Calculations with SevenNet-l3i5, carried out in SevenNet 0.13.0, give the minimum optical phonon frequency and maximum zone-centre phonon frequency without LO shift of the 8 crystals of space group Amm2 listed below.

| crystal | min. optical phonon at Γ (cm⁻¹) | max. phonon at Γ, no LO shift (cm⁻¹) |
|---|---|---|
| KB3C5 | 70.19 | 1352 |
| CsB3C5 | 52.76 | 1349 |
| RbB3C5 | 51.42 | 1351 |
| TaPb2BiO6 | 31.87 | 786 |
| CsLaZr2O6 | -33.65 | 689 |
| TiAl2Mo | -54.64 | 358 |
| Fe4Ge7Sn | -66.71 | 258 |
| Ba3Ti2SnO9 | -261.80 | 690 |

In most cases, a crystal with a higher minimum optical phonon frequency also has a higher maximum zone-centre phonon frequency without LO shift. An exception to the tendency is found in TiAl2Mo and Ba3Ti2SnO9, where the minimum optical phonon frequency is higher for TiAl2Mo (-54.64 cm⁻¹ versus -261.80 cm⁻¹) while the maximum zone-centre phonon frequency without LO shift of TiAl2Mo is lower (358 cm⁻¹ versus 690 cm⁻¹). With 70.19 cm⁻¹, KB3C5 shows the highest minimum optical phonon frequency of the set, whereas Ba3Ti2SnO9, at -261.80 cm⁻¹, shows the lowest minimum optical phonon frequency. By convention, imaginary phonon frequencies are listed in the table as negative values. Any such value shows that the structure is unstable in this form. Calculations of this kind do not show whether all of these crystals can be made, and some of them exist only on paper.